The outward shift of the neighbours and defect formation energy reported here for 14 point defects in crystals that contain gallium are calculated values. I obtained them with PET-OMat-S+D3(BJ), as implemented in UPET 0.3.1, and list them in the table.

```
crystal	crystal structure	defect	mean outward shift of neighbours (Å)	defect formation energy (eV)
GaAlN2	P3m1	N vacancy (next to 1 Al and 3 Ga), cell of 31 atoms	-0.03	3.398
GaAlAs2	P3m1	As vacancy (site 2 of 6), cell of 35 atoms	-0.33	3.645
AlGaIn2N4	Pc	In-on-Ga antisite, cell of 32 atoms	0.15	1.498
Ga4TeSeS2	P3m1	Te-on-S antisite (site 1 of 2), cell of 32 atoms	0.10	0.799
V3Ga3N8	Pm	V vacancy (site 1 of 3), cell of 27 atoms	0.41	7.811
Ga8Se7S	P1	Ga vacancy (site 7 of 8), cell of 31 atoms	-0.28	2.175
GaInCu2O4	P-3m1	Ga vacancy, cell of 31 atoms	0.18	6.606
MgScGaO4	R3m	Sc-on-Mg antisite, cell of 28 atoms	0.01	-0.979
Ga5In3N8	P3m1	In-on-Ga antisite (site 5 of 5), cell of 48 atoms	0.16	1.037
AlGaInN3	P3m1	In-on-Ga antisite, −1.5% biaxial strain in the (0001) plane, cell of 24 atoms	0.14	1.459
Ga4Te2SeS	P3m1	Se-on-Te antisite (site 3 of 4), cell of 48 atoms	-0.10	-0.648
GaSe	P6_3mc	Se vacancy (site 3 of 4), cell of 47 atoms	-0.35	1.672
Ga7InSe8	P3m1	In-on-Ga antisite (site 7 of 7), cell of 48 atoms	0.15	0.212
GaIn3Se3S	P3m1	Se vacancy (site 2 of 3), cell of 31 atoms	-0.19	3.056
```

The outward shift of the neighbours and the defect formation energy show no consistent relation across these crystals.

All defects are neutral, and their energies refer to atoms exchanged with the pure elements.